Worked example: the distance to the site's neighbours and density of states near the Fermi level of nitrogen-doped crystals

The table below lists the distance to the site's neighbours and density of states near the Fermi level of 18 nitrogen-doped crystals. All values were calculated with PBEsol in VASP 6.6.1.

```
crystal     crystal structure                     defect  mean distance to neighbours (Å)  DOS within 0.4 eV of the Fermi level (states/eV per atom)
Ta2C                CdI2 type  N-doped, cell of 27 atoms                            2.179                                                      0.283
TiTa2C3                 P-3m1  N-doped, cell of 24 atoms                            2.202                                                      0.328
RuB2                     Pmmn  N-doped, cell of 24 atoms                            1.539                                                      0.266
Si3GeC2                 I-4m2  N-doped, cell of 30 atoms                            1.943                                                      0.218
Ta2GaC               P6_3/mmc  N-doped, cell of 32 atoms                            2.163                                                      0.360
TiH2                 fluorite  N-doped, cell of 24 atoms                            1.901                                                      0.393
HfTa2C3                 P-3m1  N-doped, cell of 24 atoms                            2.274                                                      0.285
Al2Mo3C                P4_132  N-doped, cell of 24 atoms                            2.128                                                      0.687
Si4Ge2SnC3               P3m1  N-doped, cell of 30 atoms                            1.818                                                      0.236
Si5C                    I-4m2  N-doped, cell of 30 atoms                            2.051                                                      0.138
ZnCuO2                   P3m1  N-doped, cell of 36 atoms                            1.870                                                      0.706
Ti3NbC4                  Pmmm  N-doped, cell of 32 atoms                            2.183                                                      0.275
TaSiC2                   P3m1  N-doped, cell of 36 atoms                            2.013                                                      0.348
Sr3AlO                  Pm-3m  N-doped, cell of 40 atoms                            2.532                                                      0.716
ZrTaC2                   R-3m  N-doped, cell of 28 atoms                            2.288                                                      0.280
Nb2C                     Pnma  N-doped, cell of 24 atoms                            2.167                                                      0.409
In2CO                   P-6m2  N-doped, cell of 32 atoms                            2.319                                                      0.065
ZrTa4C5                  I4/m  N-doped, cell of 30 atoms                            2.276                                                      0.293
```

Among these crystals, the density of states near the Fermi level is highest for N-doped Sr3AlO and lowest for N-doped In2CO, with values of 0.716 states/eV per atom and 0.065 states/eV per atom respectively. Knowing the distance to the site's neighbours of a crystal in this table does not allow a reliable guess at its density of states near the Fermi level. Although N-doped TiH2 and N-doped ZnCuO2 have almost equal distance to the site's neighbours, 1.901 Å and 1.870 Å, their values of density of states near the Fermi level are clearly different, 0.393 states/eV per atom and 0.706 states/eV per atom.